# Screening crystals with the fcc structure by lattice parameter a and elastic constant C11

For each of 11 crystals with the fcc structure, we calculated the lattice parameter a and elastic constant C11 with PBEsol, using VASP 6.6.1.

| crystal | a (Å) | C11 (GPa) |
|---|---|---|
| Ru | 3.77 | 523 |
| Pd | 3.87 | 246 |
| Cu | 3.57 | 206 |
| Au | 4.08 | 194 |
| Hf | 4.41 | 147 |
| Lu | 4.79 | 75 |
| Sc | 4.55 | 74 |
| Sn | 4.74 | 56 |
| Mg | 4.49 | 47 |
| Pr | 4.49 | 32 |
| Ca | 5.46 | 23 |

Sorting the table by lattice parameter a shows the elastic constant C11 mostly decreasing as the lattice parameter a increases. Compare Lu and Pr. The lattice parameter a of Lu (4.79 Å) is larger than that of Pr (4.49 Å), but the elastic constant C11 of Lu (75 GPa) is higher than that of Pr (32 GPa).